Table of band gaps for crystals of space group C2/m

I used VASP with HSE06 to calculate the band gaps of 8 crystals of space group C2/m. The table collects the results. I had relaxed the crystal structures with r2SCAN+D3(BJ) before these calculations. The mean atomic mass is listed for reference and follows from the formula alone.

<table>
<tr><th>crystal</th><th>band gap (eV)</th><th>mean atomic mass (u)</th></tr>
<tr><td>As2S3</td><td>1.450</td><td>49.2</td></tr>
<tr><td>Pt3SnS8</td><td>1.681</td><td>80.0</td></tr>
<tr><td>In2Te3</td><td>0.000</td><td>122.5</td></tr>
<tr><td>Pt3SnSe8</td><td>0.633</td><td>111.3</td></tr>
<tr><td>As2Se3</td><td>1.034</td><td>77.4</td></tr>
<tr><td>WMoTeSe3</td><td>1.179</td><td>107.4</td></tr>
<tr><td>Ga6Te7Se2</td><td>0.000</td><td>98.0</td></tr>
<tr><td>Sc6Te7Se2</td><td>1.366</td><td>88.1</td></tr>
</table>

The band gap and the mean atomic mass tend to move in opposite directions, with some exceptions. One deviation concerns Sc6Te7Se2 and As2Se3: with 1.366 eV against 1.034 eV, Sc6Te7Se2 has the larger band gap, yet its mean atomic mass, 88.1 u, is higher than the 77.4 u of As2Se3. Averaged over the 4 crystals that contain tellurium, the band gap is 0.636 eV. For the rest it is 1.200 eV.